Calculated density and degree of spin polarisation near the Fermi level for crystals that contain manganese

Calculations with PBEsol in the unnamed code gave the density and degree of spin polarisation near the Fermi level of the 13 crystals that contain manganese listed here.

| crystal | density (g/cm³) | degree of spin polarisation (%) |
|---|---|---|
| MnGaPt2 (Heusler) | 14.82 | 18.0 |
| Ta2MnCrW2 (C2/m) | 15.37 | 16.0 |
| MnCoIr (Imma) | 12.61 | 11.6 |
| Mn6AlAgC2 (P4/mmm) | 7.28 | 13.4 |
| MnFeNiPt (R3m) | 11.92 | 2.8 |
| MnCr3As4 (P2/m) | 6.98 | 9.6 |
| Mn3GaN (Pm-3m) | 8.00 | 27.6 |
| MnFe2Ni4Pd (Pmmm) | 9.15 | 58.7 |
| MnCu2N2 (P-3m1) | 7.42 | 38.7 |
| KMnCoAs2 (I-4m2) | 5.19 | 29.8 |
| MnFe3 (Pmma) | 8.58 | 47.1 |
| Mn2ZnCoGe2 (P-6m2) | 8.35 | 0.7 |
| Mn2CoRuGe2 (P-6m2) | 9.16 | 3.1 |

The degree of spin polarisation near the Fermi level of a crystal here gave no useful indication of its density. A mean degree of spin polarisation near the Fermi level of 36.2 % was found for the 3 crystals that contain iron, compared with 16.9 % for the remainder.